## Point defects in crystals that contain hafnium: outward shift of the neighbours and maximum shift of a host atom

The outward shift of the neighbours and maximum shift of a host atom of 8 point defects in crystals that contain hafnium were calculated with rVV10. The program was the unnamed code. The results are in the table.

| crystal | crystal structure | defect | mean outward shift of neighbours (Å) | max. shift of a host atom (Å) |
|---|---|---|---|---|
| Hf4TiSe10 | P-3m1 | Se vacancy (site 5 of 5), cell of 44 atoms | 0.3 | 0.3 |
| Hf3WSe8 | Pmm2 | Se vacancy (site 4 of 4), cell of 23 atoms | 0.3 | 0.8 |
| HfIn2Se3 | P2_1/m | Hf vacancy, cell of 47 atoms | 0.3 | 1.1 |
| ThCa2HfBr12 | Pmm2 | Br vacancy (site 1 of 8), cell of 31 atoms | 0.2 | 0.2 |
| Hf3TaSe6S2 | P2/m | Hf vacancy (next to 4 S and 2 Se), cell of 35 atoms | 0.1 | 0.2 |
| Hf5Te3Se7 | P3m1 | Se vacancy (site 7 of 7), cell of 59 atoms | 0.0 | 0.1 |
| Zr2Hf3Se7S3 | P3m1 | Zr vacancy (site 1 of 2), cell of 59 atoms | 0.0 | 0.9 |
| HfPtSn2S8 | P3m1 | Sn vacancy (site 1 of 2), cell of 35 atoms | -0.3 | 2.0 |

3 crystals in the table contain sulfur. Their mean outward shift of the neighbours is -0.1 Å. The other crystals have a mean outward shift of the neighbours of 0.2 Å. Compare the maximum shift of a host atom with the outward shift of the neighbours. No clear pattern appears.